Computed values for crystals that contain potassium: effective electron mass and band gap

The table below lists the calculated effective electron mass and band gap of 7 crystals that contain potassium, obtained with r2SCAN in GPAW 26.7.0. The geometries were taken from an earlier relaxation carried out with PBEsol. Note on the columns: the mean atomic mass is derived from the formula, not from the calculations.

| crystal | structure | mean atomic mass (u) | electron mass (mₑ) | band gap (eV) |
|---|---|---|---|---|
| K3Cr2CuO8 | P-3m1 | 29.5 | 2.398 | 1.172 |
| KScO2 | I4_1/amd | 29.0 | 0.839 | 3.102 |
| K4HF3 | P4/mmm | 26.8 | 0.648 | 4.217 |
| RbKMg2F6 | Fm-3m | 28.7 | 0.496 | 8.302 |
| KYTe2 | R-3m | 95.8 | 0.472 | 1.562 |
| RbKO | P4/nmm | 46.9 | 0.445 | 2.065 |
| KTaO3 | cubic perovskite | 53.6 | 0.420 | 2.616 |

Looking down the table, the crystals with a higher mean atomic mass mostly show a smaller band gap. Not every crystal follows this pattern. Compare KTaO3 and K3Cr2CuO8, whose mean atomic mass values are 53.6 u and 29.5 u, respectively. Although the mean atomic mass of KTaO3 is higher, its band gap (2.616 eV) is larger than that of K3Cr2CuO8 (1.172 eV). Splitting the table helps here: the 4 crystals that contain oxygen average 2.239 eV in band gap, the remaining ones 4.694 eV. Among these crystals, RbKMg2F6 has the largest band gap at 8.302 eV, while K3Cr2CuO8 has the smallest at 1.172 eV. Compare KScO2 (mean atomic mass 29.0 u, band gap 3.102 eV) with RbKMg2F6 (mean atomic mass 28.7 u, band gap 8.302 eV): nearly equal in mean atomic mass, yet clearly apart in band gap.